## Minimum direct gap and surface energy of films with (100) faces: calculated values

This table gives calculated values of the minimum direct gap and surface energy for 7 films with (100) faces. The calculations used PBEsol+D3 and were carried out in SIESTA.

| crystal | crystal structure | film | minimum direct gap (eV) | surface energy (J/m²) |
|---|---|---|---|---|
| Zn2CdO3(100) | Cmc2_1 | 10.1 Å | 1.051 | 1.522 |
| K2Zn6O7(100) | P4_2/mnm | 10.8 Å | 1.224 | 1.134 |
| MgF2(100) | rutile | 4.7 Å | 6.502 | 1.004 |
| CaCdF4(100) | Pmmn | 7.8 Å | 3.928 | 0.859 |
| Hg5TeSe4(100) | I-4m2 | 6.6 Å | 0.877 | 0.418 |
| BaIF(100) | P4/nmm | 4.6 Å | 4.811 | 0.400 |
| HgCdTe2(100) | Pmn2_1 | 4.6 Å | 2.305 | 0.379 |

Within this table, the surface energy and the minimum direct gap show no clear relation to each other.